### Calculated minimum direct gap, ionisation energy and electron affinity for films with (100) faces

Below are calculated values of the minimum direct gap, ionisation energy and electron affinity for 7 films with (100) faces. The method throughout was PBEsol, run in GPAW. The crystal structures had been relaxed beforehand with LDA.

\begin{tabular}{lrrrrr}
\hline
crystal & crystal structure & film & minimum direct gap (eV) & ionisation energy (eV) & electron affinity (eV) \\
\hline
ZrTiO4(100) & I-4m2 & 3.9 Å & 3.85 & 7.19 & 3.641 \\
YBiTeO2(100) & I4mm & 3.9 Å & 1.75 & 4.50 & 2.752 \\
Li2HfO3(100) & C2/m & 18.7 Å & 4.55 & 6.02 & 2.030 \\
PbClF(100) & P4/nmm & 10.0 Å & 3.49 & 6.23 & 2.862 \\
Si2GeC(100) & Pmn2\_1 & 6.7 Å & 0.74 & 4.83 & 4.517 \\
Sc2SeS2(100) & I-4m2 & 7.6 Å & 0.44 & 5.69 & 5.251 \\
GaTlSe2(100) & I4/mcm & 11.7 Å & 0.51 & 5.35 & 4.844 \\
\hline
\end{tabular}

Where the minimum direct gap is larger, the electron affinity is mostly smaller, though not in every case. Compare ZrTiO4(100) and YBiTeO2(100). Although ZrTiO4(100) has the larger minimum direct gap (3.85 eV, with 1.75 eV for YBiTeO2(100)), its electron affinity is larger, at 3.641 eV against 2.752 eV. Of the crystals listed, 3 contain oxygen. Their mean minimum direct gap is 3.38 eV, whilst the others come to 1.30 eV.